### Films that contain calcium compared by band gap, work function and surface energy

Here we give calculated band gap, work function and surface energy for 7 films that contain calcium. All values come from LDA runs in SIESTA 5.4.2.

| crystal | crystal structure | film | band gap (eV) | work function (eV) | surface energy (J/m²) |
|---|---|---|---|---|---|
| CaH2(110) | fluorite | 17.1 Å | 0.000 | 2.482 | 0.76 |
| Ca4SbPO(100) | I4mm | 11.3 Å | 0.000 | 2.636 | 1.06 |
| Ca2CuO3(001) | Immm | 12.0 Å | 0.000 | 2.730 | 1.12 |
| Ca2Au2Pb(100) | P4/mbm | 7.9 Å | 0.000 | 3.008 | 1.17 |
| CaSiGe(11-20) | R3m | 7.8 Å | 0.000 | 3.144 | 1.13 |
| CaMn2AsP(11-20) | P3m1 | 3.7 Å | 0.000 | 3.822 | 1.48 |
| CaPd2Si2(100) | I4/mmm | 4.2 Å | 0.000 | 4.102 | 1.53 |

On the whole, entries whose work function is larger also show a higher surface energy. Despite a work function of 3.144 eV, larger than the 3.008 eV of Ca2Au2Pb(100), CaSiGe(11-20) has a surface energy of 1.13 J/m², which is lower than the 1.17 J/m² of Ca2Au2Pb(100). The highest surface energy in the table belongs to CaPd2Si2(100) (1.53 J/m²), the lowest to CaH2(110) (0.76 J/m²).